# Table of elastic constant C12, density and Poisson's ratio for crystals of three elements

Here we report calculated elastic constant C12, density and Poisson's ratio for 18 crystals of three elements. All values come from MACE-MPA-0 calculations run in MACE.

| crystal | C12 (GPa) | density (g/cm³) | Poisson's ratio |
|---|---|---|---|
| K3I2Cl (P-3m1) | 8.3 | 2.74 | 0.28 |
| Al4As3P (P-43m) | 72.1 | 3.33 | 0.31 |
| BAsO4 (I-4) | −15.1 | 3.36 | 0.16 |
| SrMgTe2 (P4/mmm) | 26.4 | 4.61 | 0.24 |
| CeAsO4 (I4_1/a) | 102.7 | 5.82 | 0.34 |
| In3Te2S (I4/mmm) | 33.9 | 6.02 | 0.32 |
| CdHg2Te3 (P3m1) | 27.2 | 6.71 | 0.33 |
| YAlAu (half-Heusler) | 47.8 | 7.07 | 0.35 |
| BaRuO3 (cubic perovskite) | 128.3 | 7.09 | 0.33 |
| Eu2TeO (R-3m) | 53.6 | 7.74 | 0.33 |
| TaAl2Cu (I-4m2) | 179.3 | 8.10 | 0.36 |
| NbAlRu2 (P4/mmm) | 173.6 | 8.94 | 0.30 |
| Fe4Ni4Ir (I4/mmm) | 74.7 | 10.06 | 0.32 |
| TiTaMo2 (P4mm) | 137.9 | 10.54 | 0.36 |
| Zn2AgAu (Heusler) | 100.1 | 11.25 | 0.41 |
| ThCdIr (P-62m) | 97.3 | 13.17 | 0.38 |
| NiPdPt (P3m1) | 154.0 | 14.00 | 0.34 |
| ZnPt5Si (P4/mmm) | 174.6 | 16.46 | 0.35 |

As a rule, though not a strict one, the elastic constant C12 increases along with the density. Compare Eu2TeO and CeAsO4. Eu2TeO has the higher density, 7.74 g/cm³ against 5.82 g/cm³, yet the elastic constant C12 of Eu2TeO, at 53.6 GPa, is lower than the 102.7 GPa of CeAsO4.

The tendency also fails for ThCdIr compared with TaAl2Cu. The density of ThCdIr is higher (13.17 g/cm³ against 8.10 g/cm³), and yet its elastic constant C12 is lower than that of TaAl2Cu (97.3 GPa against 179.3 GPa). Al4As3P (3.33 g/cm³) and BAsO4 (3.36 g/cm³) match closely in density. Their elastic constant C12, however, is 72.1 GPa and −15.1 GPa, respectively.